Formation energy and maximum atomic spin moment across crystals of space group P4/mmm

What follows is a table of 11 crystals of space group P4/mmm. The formation energy and maximum atomic spin moment in it were calculated at the r2SCAN level with VASP.

| crystal | formation energy (eV/atom) | max. spin moment of an atom (μB) |
|---|---|---|
| ZrNbV2N4 | -1.3903 | 1.9 |
| MnNi6Pt5 | -0.1523 | 3.8 |
| CoNi6Sn | -0.0434 | 2.1 |
| FeNiPt2 | -0.3042 | 3.4 |
| NbFePb2O6 | -1.9748 | 4.1 |
| Ga2CoNi | -0.2938 | 0.7 |
| ZnCuO2 | -1.0820 | 0.7 |
| Cr5AlSi4 | -0.0227 | 2.4 |
| CaNiO2 | -2.1123 | 0.5 |
| TlCoF3 | -2.0678 | 2.7 |
| La2AlFeO6 | -3.1963 | 4.1 |

In this set, Cr5AlSi4 has the highest formation energy, -0.0227 eV/atom, and La2AlFeO6 the lowest, -3.1963 eV/atom. Sorting by formation energy doesn't put the maximum atomic spin moment values in any recognisable order for this table.